**A table of electron affinity and band gap for films with (010) faces**

The table below gives the electron affinity and band gap for 9 films with (010) faces. All numbers come from LAK calculations run in VASP. Before these calculations, all structures were relaxed with PBEsol.

```
crystal          crystal structure                    film  electron affinity (eV)  band gap (eV)
CsHClF(010)                   Ima2                   6.9 Å                     1.4            5.8
Sr2ICl3(010)                     –  13 Å, I at the surface                     2.7            4.2
ZnGeN2(010)                 Pna2_1                  12.8 Å                     4.0            2.2
HfO2(010)                   P2_1/c                  10.3 Å                     1.9            2.0
ScInN2(010)                   Pmmn                   9.1 Å                     2.4            1.9
SnPb4Se5(010)                 R-3m                   4.3 Å                     3.1            1.6
Al2GaInSb4(010)                 Cm                   4.4 Å                     3.6            1.5
AlGa2Sb2As(010)               Imm2                   8.5 Å                     3.9            1.0
Ir2Se3(010)                   Pbcn                  12.6 Å                     5.0            0.2
```

CsHClF(010) has a band gap of 5.8 eV. This is the largest band gap in the table. Ir2Se3(010) has the smallest band gap, at 0.2 eV. Crystals with a larger electron affinity tend to have a smaller band gap. This is a general trend and not a strict rule. Comparing ZnGeN2(010) and SnPb4Se5(010) shows an exception. The electron affinity is larger for ZnGeN2(010) (4.0 eV) than for SnPb4Se5(010) (3.1 eV). The band gap, however, is larger for ZnGeN2(010) (2.2 eV) than for SnPb4Se5(010) (1.6 eV).